Table of band gaps for crystals of two elements

For 14 crystals of two elements I ran PBE+D3(BJ) calculations in Quantum ESPRESSO. The table shows the resulting band gaps. Before these calculations, the geometries had already been relaxed with PBEsol. The mean atomic mass column comes straight from the chemical formula, not from the calculations.

```
crystal           mean atomic mass (u)  band gap (eV)
MgAu (CsCl type)                110.64           0.00
SiO2 (P4_12_12)                  20.03           5.63
Ge3C5 (P-43m)                    34.74           1.18
In2O3 (P-3m1)                    55.53           0.77
SiC5 (P3m1)                      14.69           1.16
Al3Ag (P-6m2)                    47.20           0.00
BaAu2 (P6/mmm)                  177.09           0.00
GaAg2 (P-62m)                    95.15           0.00
RbH (rock salt)                  43.24           2.89
SnC (WC type)                    65.36           0.00
SnC (P6_3mc)                     65.36           0.95
AgCl (CsCl type)                 71.66           0.61
Al2O3 (Pbcn)                     20.39           5.48
Sn3C5 (P-43m)                    52.02           0.00
```

As a rough trend, the entries with a higher mean atomic mass have a smaller band gap. I'd point to SnC (P6_3mc) and Al3Ag as one exception. The mean atomic mass is 65.36 u for SnC (P6_3mc) and 47.20 u for Al3Ag, while the band gap is 0.95 eV for SnC (P6_3mc) and 0.00 eV for Al3Ag, so the band gap of SnC (P6_3mc) is larger despite its higher mean atomic mass. Taking only the 3 crystals that contain oxygen, the average band gap is 3.96 eV. The remaining crystals average 0.62 eV.

Measured band gaps are usually larger than those from PBE+D3(BJ).